Densities of states near the Fermi level of crystals that contain indium

We calculated the densities of states near the Fermi level of 10 crystals that contain indium. The method was PBE. The calculations ran in FLEUR. These calculations start from structures relaxed with r2SCAN. The column with the mean atomic mass needs no calculation. The formula determines it.

| crystal | structure | mean atomic mass (u) | DOS within 0.2 eV of the Fermi level (states/eV per atom) |
|---|---|---|---|
| InCu2Ag | P-6m2 | 87 | 0.339 |
| InCu4Bi | P-6m2 | 96 | 0.320 |
| InSe | NiAs type | 97 | 0.363 |
| Nb3In | Pm-3n | 98 | 1.607 |
| La2MgInAg4 | P4/mmm | 106 | 0.723 |
| InPd | WC type | 111 | 0.446 |
| InCu3AuBi | P-6m2 | 119 | 0.300 |
| Ga2InBi2As | Cm | 125 | 0.090 |
| LuInPd | P-62m | 132 | 0.628 |
| InAu3 | Pmmn | 176 | 0.311 |

The density of states near the Fermi level ranges from 0.090 states/eV per atom for Ga2InBi2As to 1.607 states/eV per atom for Nb3In. There is no clear link between the mean atomic mass and the density of states near the Fermi level in this set. Group the crystals by whether they contain bismuth. There are 3 that do, with a mean density of states near the Fermi level of 0.237 states/eV per atom. The others have a mean density of states near the Fermi level of 0.631 states/eV per atom. Not every crystal here has been made. These calculations cannot tell which ones can be. Some are known only from calculations.